### Calculated gap between filled and empty levels and maximum atomic spin moment for point defects in crystals that contain silicon

We calculated the gap between filled and empty levels and maximum atomic spin moment of 8 point defects in crystals that contain silicon with r2SCAN, using VASP 6.6.1. The table collects the results. The crystal structures were relaxed beforehand with PBEsol, a different method from the one used here.

```
crystal     crystal structure                                          defect  gap between filled and empty levels (eV)  max. spin moment of an atom (μB)
Ni2SiO4                spinel                                          25% Ga                                      0.00                               1.6
Hf2SiGeO8                 I-4      Hf vacancy (site 2 of 2), cell of 23 atoms                                      0.00                               0.8
SiGeO4                   Cmmm  6.25% N, +2% biaxial strain in the (001) plane                                      1.72                               0.6
Si3N4                  P6_3/m      middle pair of C dopants, cell of 28 atoms                                      0.81                               0.4
Si3Ge2SnN8                 Pm                      Sb-doped, cell of 28 atoms                                      0.00                               0.2
SiCO4                  C222_1                       B-doped, cell of 24 atoms                                      0.02                               0.2
Si2GeN4                    Cc       N vacancy (site 1 of 4), cell of 27 atoms                                      0.63                               0.1
Si3Ge3N8                   R3      N vacancy (next to 3 Ge), cell of 27 atoms                                      0.00                               0.1
```

Sorting by maximum atomic spin moment does not bring the gap between filled and empty levels into any clear order.